The density of states near the Fermi level, formation energy and mean nearest-neighbour distance of crystals that contain lanthanum

Calculations with PBEsol, carried out in VASP, give the density of states near the Fermi level, formation energy and mean nearest-neighbour distance of the 12 crystals that contain lanthanum listed below.

```
crystal    structure  DOS within 0.2 eV of the Fermi level (states/eV per atom)  formation energy (eV/atom)  mean nearest-neighbour distance (Å)
LaAg3B2       P6/mmm                                                        0.5                      0.3481                                2.448
LaSm       CsCl type                                                        5.3                      0.0915                                3.527
LaZn3Si2      P6/mmm                                                        0.5                     -0.2166                                2.662
La6AlPb       P4/mmm                                                        1.4                     -0.3069                                3.460
LaCd       CsCl type                                                        1.3                     -0.3095                                3.342
LaZnSn          Ima2                                                        0.6                     -0.5596                                2.806
LaPt2B2C      I4/mmm                                                        0.4                     -0.6727                                1.951
La2SiGe         Amm2                                                        0.9                     -0.8151                                2.844
La2NiSnO6     P4/mmm                                                        0.2                     -2.3512                                2.100
LaFeO3          R-3c                                                        0.5                     -2.5122                                2.035
LaEuMn2O6     P4/mmm                                                        1.2                     -2.6221                                2.061
La2TiFeO6     P4/mmm                                                        0.4                     -2.9509                                2.061
```

Where the mean nearest-neighbour distance is larger, the density of states near the Fermi level is mostly higher too. An exception to the tendency is found in LaZn3Si2 and LaEuMn2O6, where the mean nearest-neighbour distance is larger for LaZn3Si2 (2.662 Å versus 2.061 Å) while the density of states near the Fermi level of LaZn3Si2 is lower (0.5 states/eV per atom versus 1.2 states/eV per atom). Likewise, La2NiSnO6 has a larger mean nearest-neighbour distance than LaFeO3 (2.100 Å versus 2.035 Å), while its density of states near the Fermi level is lower, with 0.2 states/eV per atom for La2NiSnO6 against 0.5 states/eV per atom for LaFeO3. Of all the entries, LaSm reaches the largest mean nearest-neighbour distance and LaPt2B2C the smallest mean nearest-neighbour distance, at 3.527 Å and 1.951 Å respectively.